### Computed ionisation energy, band gap, electron affinity and surface energy of films with (110) faces that contain selenium

The table lists the ionisation energy, band gap, electron affinity and surface energy of 12 films with (110) faces that contain selenium, calculated with PBE in VASP.

| crystal | crystal structure | film | ionisation energy (eV) | band gap (eV) | electron affinity (eV) | surface energy (J/m²) |
|---|---|---|---|---|---|---|
| ZnSe(110) | zinc blende | 4.1 Å | 5.8 | 2.40 | 3.4 | 0.2 |
| SiSe2(110) | I-42d | 6.3 Å | 6.1 | 1.83 | 4.3 | 0.4 |
| In2Se3(110) | Imm2 | 7.7 Å | 6.0 | 1.49 | 4.5 | 0.3 |
| GeSe2(110) | I-42d | 8.5 Å | 6.1 | 1.49 | 4.6 | 0.4 |
| CdSe(110) | zinc blende | 10.9 Å | 5.7 | 1.22 | 4.5 | 0.3 |
| Pb5Se3S2(110) | C2/m | 16.4 Å | 4.7 | 0.94 | 3.7 | 0.3 |
| Pb6SeS5(110) | P2/m | 3.7 Å | 4.4 | 0.72 | 3.6 | 0.4 |
| ZrSnSe4(110) | Imma | 10.9 Å | 5.9 | 0.62 | 5.3 | 0.2 |
| Sn4PbTe4Se(110) | I4mm | 6.4 Å | 4.1 | 0.57 | 3.6 | 0.1 |
| SnSeS(110) | Imma | 13.5 Å | 5.8 | 0.48 | 5.3 | 0.2 |
| YPbPSe(110) | P4/mmm | 5.9 Å | 3.5 | 0.48 | 3.0 | 0.3 |
| GePbSe2(110) | P4/mmm | 14.9 Å | 4.3 | 0.46 | 3.9 | 0.1 |

A higher ionisation energy usually goes with a larger band gap in this set. One exception is SnSeS(110) compared with Pb6SeS5(110). Its ionisation energy is higher (5.8 eV against 4.4 eV), while its band gap is smaller (0.48 eV against 0.72 eV). The pair of ZrSnSe4(110) and CdSe(110) likewise runs against the trend. Although ZrSnSe4(110) has a higher ionisation energy (5.9 eV, against 5.7 eV), its band gap is smaller, at 0.62 eV compared with 1.22 eV for CdSe(110). Averaged over the 5 crystals that contain lead, the band gap is 0.63 eV. The other crystals average 1.36 eV. The ionisation energy hardly separates ZnSe(110) (5.8 eV) from ZrSnSe4(110) (5.9 eV), while the band gap does: 2.40 eV against 0.62 eV. At 2.40 eV, the band gap of ZnSe(110) is the largest in the set. GePbSe2(110) has the smallest, 0.46 eV.